For 6 point defects in crystals that contain aluminium, the gap between filled and empty levels and maximum atomic spin moment were computed with VASP using PW91. The values are collected in the table below. Before these calculations, all structures were relaxed with PBEsol.

```
crystal     crystal structure                                      defect  gap between filled and empty levels (eV)  max. spin moment of an atom (μB)
AlGaInN3                 Imm2                In vacancy, cell of 29 atoms                                     0.183                              0.43
Al2GaInSe6                 P1                                    16.7% Ti                                     0.099                              0.75
Al2GaInO6                  Cm  Al vacancy (4-fold site), cell of 29 atoms                                     0.039                              0.46
ScAlIn2O6               P-6m2                Sc vacancy, cell of 39 atoms                                     0.000                              0.45
ScAlGa2N4               P-42m                  Cd-doped, cell of 32 atoms                                     0.000                              0.10
SrLaAlO4                 I4mm                   N-doped, cell of 35 atoms                                     0.000                              0.49
```

Taken together, the 3 crystals that contain oxygen reach a mean gap between filled and empty levels of 0.013 eV. For the remaining crystals the mean is 0.094 eV. In this set, knowing the gap between filled and empty levels of a crystal says little about its maximum atomic spin moment.